For 18 films with (110) faces, electron affinity and ionisation energy were calculated with LAK in VASP 6.6.1 and are tabulated below. All crystal structures had been relaxed with PBEsol before these calculations.

| crystal | crystal structure | film | electron affinity (eV) | ionisation energy (eV) |
|---|---|---|---|---|
| SnSe(110) | – | 8 Å, Se at the surface | 3.611 | 4.590 |
| InP(110) | – | 8 Å, P at the surface | 3.779 | 5.615 |
| NaC(110) | I4_1/acd | 4.8 Å | 0.804 | 4.931 |
| GaSb(110) | zinc blende | 4.3 Å | 3.764 | 4.903 |
| AlN(110) | rock salt | 10.0 Å | 3.155 | 4.689 |
| SiGeO4(110) | C222_1 | 15.0 Å | 3.696 | 8.703 |
| GaIn2N3(110) | – | 11 Å, Ga at the surface | 5.093 | 5.781 |
| AlSb(110) | zinc blende | 19.6 Å | 3.995 | 4.995 |
| MgO(110) | rock salt | 4.5 Å | 2.944 | 4.699 |
| Pb3Te2Se(110) | I4/mmm | 12.7 Å | 3.220 | 4.583 |
| Si4SbN3O2(110) | – | 9 Å, Sb at the surface | 4.175 | 5.015 |
| LiH(110) | rock salt | 14.1 Å | 0.888 | 4.711 |
| CaTe(110) | rock salt | 11.1 Å | 2.704 | 4.403 |
| BP(110) | zinc blende | 9.6 Å | 4.942 | 5.901 |
| In2O3(110) | C2/m | 12.7 Å | 4.720 | 6.273 |
| InAs(110) | – | 9 Å, As at the surface | 3.853 | 5.207 |
| TiO2(110) | I4_1/amd | 6.7 Å | 4.139 | 6.874 |
| BAs(110) | zinc blende | 13.5 Å | 4.604 | 5.354 |

The electron affinity spans from 0.804 eV for NaC(110) to 5.093 eV for GaIn2N3(110). Where the ionisation energy is higher, the electron affinity is usually larger too. One case against the tendency is SiGeO4(110) versus Si4SbN3O2(110): ionisation energy 8.703 eV against 5.015 eV, but electron affinity 3.696 eV against 4.175 eV, so the electron affinity of SiGeO4(110) is smaller. NaC(110) and AlSb(110) have nearly the same ionisation energy (4.931 eV, 4.995 eV) but clearly different electron affinities (0.804 eV, 3.995 eV).